Given below are substitution energy and maximum atomic spin moment of 16 cobalt-doped crystals, as calculated with PBEsol using the unnamed plane-wave code.

```
crystal    crystal structure                                                             defect  substitution energy (eV)  max. spin moment of an atom (μB)
ZnS                      R3m                                         Co-doped, cell of 30 atoms                      1.67                             2.162
NbN                NiAs type                                         Co-doped, cell of 48 atoms                      3.50                             1.840
MnPd2                   Pnma                                         Co-doped, cell of 24 atoms                      1.06                             3.748
MnRu2Sb              Heusler                                         Co-doped, cell of 32 atoms                      0.77                             3.483
MnFe2Si              Heusler                                         Co-doped, cell of 32 atoms                     -0.10                             2.477
Cu3PSe4               Pmn2_1                                         Co-doped, cell of 32 atoms                      0.68                             1.484
GaN                 wurtzite                                         Co-doped, cell of 36 atoms                      3.22                             2.571
FeAs2                   Pnnm                                         Co-doped, cell of 24 atoms                     -0.03                             0.436
FeNiPt2               P4/mmm                                         Co-doped, cell of 32 atoms                      0.53                             3.166
GaFe3               P6_3/mmc                                         Co-doped, cell of 24 atoms                     -0.06                             2.258
PtMo3                  Pm-3n                                         Co-doped, cell of 32 atoms                      0.79                             0.905
MnFeNi5Pt               Immm                                         Co-doped, cell of 32 atoms                      0.46                             3.118
MnPt                  P4/mmm                                         Co-doped, cell of 32 atoms                      0.75                             3.441
Fe3C                    Pnma                                         Co-doped, cell of 32 atoms                      0.05                             1.762
Al2Fe6C               P4/mmm                                         Co-doped, cell of 36 atoms                     -0.16                             2.213
ThRu2               I4_1/amd  Co-doped, +1% biaxial strain in the (001) plane, cell of 24 atoms                      0.03                             0.678
```

In this table, the substitution energy does not follow the maximum atomic spin moment in any clear way. A mean substitution energy of 0.10 eV is found for the 7 crystals that contain iron, against 1.39 eV for the rest. At 3.50 eV, the substitution energy of Co-doped NbN is the highest in the table. The lowest is that of Co-doped Al2Fe6C, at -0.16 eV. The defects are neutral. Their energies are for atoms exchanged with the pure elements.